# Maximum atomic spin moment, degree of spin polarisation near the Fermi level and density of states near the Fermi level across crystals that contain aluminium

The table lists the maximum atomic spin moment, degree of spin polarisation near the Fermi level and density of states near the Fermi level of 6 crystals that contain aluminium, calculated with PBE in CP2K. The mean atomic mass does not come from the calculations. It follows from the formula.

```
crystal	max. spin moment of an atom (μB)	degree of spin polarisation (%)	DOS within 0.2 eV of the Fermi level (states/eV per atom)	mean atomic mass (u)
AlCoCu2 (P4mm)	0.409	10.96	0.5	53.3
TiAl2Co3 (P-3m1)	0.443	87.03	0.5	46.4
Al2CoNi2Ge (P4mm)	0.724	7.09	0.5	50.5
TiAl4W (F222)	0.760	4.08	0.8	56.6
LaTiAl2O6 (P-3m1)	1.075	99.81	0.4	33.7
LaTiAl2O6 (R32)	1.097	100.00	0.3	33.7
```

The density of states near the Fermi level ranges from 0.3 states/eV per atom for LaTiAl2O6 (R32) to 0.8 states/eV per atom for TiAl4W. In most pairs of crystals, the one with the higher density of states near the Fermi level has the lower degree of spin polarisation near the Fermi level.

We cannot tell from such calculations whether each of these crystals can be made, and some exist only on paper.